**Crystals that contain titanium, calculated minimum optical phonon frequency and volume per atom**

Below are 15 crystals that contain titanium with their minimum optical phonon frequency and volume per atom. All values were calculated with GFN1-xTB using tblite 0.8.0.

```
crystal	structure	min. optical phonon at Γ (cm⁻¹)	volume per atom (Å³)
Ti8CN7	Cmmm	117	9.280
Ti3MoN4	Pmmm	-70	9.145
Ti3MoCN3	Amm2	-114	9.353
Ti2O3	R-3c	151	9.470
ZrTi2MoS8	C2/m	-80	19.859
ZrTi3Se8	P-4m2	-106	22.974
TiMoS4	Cmmm	33	18.971
Ti3SiC4	P-43m	154	11.603
TiW6	Fmmm	43	16.678
Hf2Ti5N7	Immm	90	9.506
Ti2N	rutile	-140	12.336
Ti4CN3	C2/m	145	9.359
Ti2N	CdI2 type	174	12.099
Ti2CN	P4/mmm	226	9.528
TiSe	WC type	195	17.974
```

The largest volume per atom in the table belongs to ZrTi3Se8 (22.974 Å³), the smallest to Ti3MoN4 (9.145 Å³). In this table, minimum optical phonon frequency and volume per atom show no clear relation. The 8 crystals that contain nitrogen have a mean volume per atom of 10.076 Å³, the others one of 16.790 Å³. Negative entries in the phonon table denote imaginary frequencies. An imaginary frequency shows that the structure is not stable in this form.